# C-axis phonon-limited resistivity at 300 K, electron–phonon coupling constant, mean nearest-neighbour distance and Drude plasma energy in crystals of two elements, computed values

For 14 crystals of two elements, c-axis phonon-limited resistivity at 300 K, electron–phonon coupling constant, mean nearest-neighbour distance and Drude plasma energy were computed using PBEsol in the unnamed plane-wave code, and the results are collected below.

```
crystal,structure,c-axis phonon-limited resistivity at 300 K (μΩ cm),electron–phonon coupling λ,mean nearest-neighbour distance (Å),Drude plasma energy (eV)
Cu2Pt,CdI2 type,3,0.1,2.54,7.24
CaIn2,P6_3/mmc,48,0.1,3.01,2.48
CuPd2,I4/mmm,7,0.2,2.61,6.17
Pt2Sn,I4/mmm,4,0.3,2.70,7.51
Hf2S,P6_3/mmc,38,0.3,2.60,3.16
IrSn,NiAs type,17,0.3,2.69,6.28
Sc2O,I4_1/amd,46,0.4,2.18,2.97
NiRu,P4/nmm,12,0.4,2.51,6.95
TiS,NiAs type,32,0.4,2.45,3.37
AgPt3,I4/mmm,23,0.4,2.79,5.28
Al3Ag,P-6m2,7,0.5,2.81,8.79
Nb2W,P-3m1,9,0.6,2.79,7.85
AgO,P4_2/mmc,57,0.8,2.12,3.40
TaNb,P4/mmm,20,1.1,2.84,7.94
```

Crystals with a higher c-axis phonon-limited resistivity at 300 K mostly have a lower Drude plasma energy, though not in every case. Not every pair fits. TaNb has 20 μΩ cm for the c-axis phonon-limited resistivity at 300 K and CuPd2 has 7 μΩ cm, but the Drude plasma energy of TaNb (7.94 eV) is higher than that of CuPd2 (6.17 eV). Between CaIn2 (2.48 eV) and Al3Ag (8.79 eV) lies the whole spread of Drude plasma energy in this table.